### Overview of the calculated density, volume per atom and formation energy of crystals that contain silicon

Listed below are the density, volume per atom and formation energy of 19 crystals that contain silicon, as calculated with TPSS using VASP 6.6.1. The mean atomic mass is given for reference and is derived from the chemical formula alone.

| crystal | structure | density (g/cm³) | volume per atom (Å³) | mean atomic mass (u) | formation energy (eV/atom) |
|---|---|---|---|---|---|
| Mo3SiC4 | P-43m | 6.15 | 12.289 | 45.50 | 0.4585 |
| SiC3 | R3m | 3.26 | 8.172 | 16.03 | 0.3635 |
| SiC | Cm | 3.14 | 10.595 | 20.05 | 0.2567 |
| Si4GeSn3 | P2 | 4.33 | 25.954 | 67.64 | 0.1507 |
| TaSiC2 | P3m1 | 7.84 | 12.341 | 58.26 | 0.0445 |
| TiMoSi | P3m1 | 6.05 | 15.725 | 57.30 | −0.0644 |
| TiSiC2 | R3m | 3.52 | 11.796 | 24.99 | −0.1806 |
| MgSiAs2 | I-42d | 3.53 | 23.797 | 50.56 | −0.3413 |
| CoNiSi2 | P4/mmm | 6.76 | 10.665 | 43.45 | −0.4366 |
| WMo2Si6 | C222 | 7.53 | 13.332 | 60.47 | −0.4798 |
| Ru3WSi2 | P4/mmm | 11.41 | 13.181 | 90.54 | −0.5049 |
| PdPtSiGe | Pmc2_1 | 10.67 | 15.653 | 100.55 | −0.5053 |
| Ti3TaSi4 | Pmmm | 6.22 | 14.586 | 54.61 | −0.5108 |
| Ti3NbSi4 | Pmmm | 4.95 | 14.630 | 43.61 | −0.5403 |
| TiIrSi2 | Pmc2_1 | 8.76 | 14.035 | 74.06 | −0.5683 |
| Zr3Si3N8 | R3 | 4.70 | 11.870 | 33.57 | −1.1445 |
| SiGeO4 | Imm2 | 2.35 | 19.368 | 27.45 | −2.1703 |
| SiGeO4 | I4_1md | 5.17 | 8.823 | 27.45 | −2.1962 |
| Y2Si2O7 | C2/m | 3.95 | 13.219 | 31.45 | −3.3259 |

Where the density is higher, the mean atomic mass is mostly higher too. One deviation from the trend is found when CoNiSi2 is compared with Si4GeSn3: with a higher density (6.76 g/cm³ against 4.33 g/cm³), CoNiSi2 nevertheless has a mean atomic mass that is lower (43.45 u against 67.64 u).

Si4GeSn3 is less dense than CoNiSi2 even though its atoms are heavier on average. This follows from the volume per atom, which is 25.954 Å³ for Si4GeSn3 and 10.665 Å³ for CoNiSi2. The tendency is also not followed by SiGeO4 (I4_1md) and MgSiAs2. A higher density is computed for SiGeO4 (I4_1md) (5.17 g/cm³) than for MgSiAs2 (3.53 g/cm³), whereas the mean atomic mass of SiGeO4 (I4_1md), 27.45 u, is lower than that of MgSiAs2, 50.56 u. Since density is the mean atomic mass divided by the volume per atom, the lower density of MgSiAs2 relative to SiGeO4 (I4_1md) results from the larger volume taken up by its atoms (23.797 Å³ against 8.823 Å³), despite their greater mass.